The table lists distance to the site's neighbours and change in volume per atom for 12 point defects in crystals that contain oxygen. All values were calculated with SevenNet-l3i5 in SevenNet 0.13.0.

| crystal | crystal structure | defect | mean distance to neighbours (Å) | change in volume (%) |
|---|---|---|---|---|
| AgO | P4_2/mmc | 25% B, −0.8% biaxial strain in the (001) plane | 2.056 | -1.77 |
| Li3BiO4 | P2/c | 6.25% F | 2.254 | 1.07 |
| Mg2V2O7 | C2/m | F-doped, cell of 33 atoms | 2.025 | 0.98 |
| Ti5VO10 | Amm2 | 5% N | 1.979 | -0.59 |
| SnSiO4 | P2 | 4.17% N | 1.726 | -3.03 |
| IrO2 | Pa-3 | P-doped, cell of 24 atoms | 2.045 | 3.14 |
| Mg4ZnO5 | R-3m | 6.67% F | 2.295 | 1.93 |
| Ba2AgIO6 | Fm-3m | Te-doped, cell of 40 atoms | 1.971 | -0.73 |
| WO3 | ReO3 type | H-doped, cell of 32 atoms | 2.009 | 0.26 |
| Mg2Zn3CdO6 | Cm | 16.7% Ga | 1.903 | -0.04 |
| K2TaNbO6 | Pm | 8.33% P | 2.352 | 7.87 |
| MgO | rock salt | F-doped, cell of 32 atoms | 2.230 | 2.55 |

Mostly, the distance to the site's neighbours is larger in crystals whose change in volume per atom is larger. P-doped IrO2 and Li3BiO4 with 6.25% F go against this. P-doped IrO2 has the larger change in volume per atom (3.14 % against 1.07 %), yet its distance to the site's neighbours is smaller: 2.045 Å against 2.254 Å. Likewise, H-doped WO3 does not follow the rule when set against AgO with 25% B. Its change in volume per atom is larger (0.26 % against -1.77 %), but its distance to the site's neighbours is smaller (2.009 Å against 2.056 Å). K2TaNbO6 with 8.33% P has the largest distance to the site's neighbours in the table, 2.352 Å. SnSiO4 with 4.17% N has the smallest, 1.726 Å.